For 11 crystals of space group Pmm2 that contain bromine, I ran PBEsol calculations in the unnamed plane-wave code and collected the band gap and lattice parameter a in the table below.

| crystal | band gap (eV) | a (Å) |
|---|---|---|
| CaMnAsBr | 0.00 | 4.185 |
| Cs2Sn2Br3Cl3 | 0.39 | 5.641 |
| Cs2Pb2IBr2Cl3 | 1.52 | 5.576 |
| CaHfAsBr | 0.00 | 4.062 |
| CaMnSbBr | 0.00 | 4.417 |
| Cs2Cd2Br3Cl3 | 1.03 | 5.348 |
| Rb2Pb2IBr2Cl3 | 1.60 | 5.561 |
| CsRbPb2IBr2Cl3 | 1.56 | 5.563 |
| Cs2Ca2Br3Cl3 | 4.64 | 5.509 |
| CaVAsBr | 0.00 | 4.562 |
| CaMnBiBr | 0.00 | 4.497 |

There is a tendency for the lattice parameter a to be larger where the band gap is larger. An exception to this is Cs2Ca2Br3Cl3 compared with Cs2Sn2Br3Cl3. Its band gap is larger (4.64 eV against 0.39 eV), and still its lattice parameter a (5.509 Å) is smaller than that of Cs2Sn2Br3Cl3 (5.641 Å).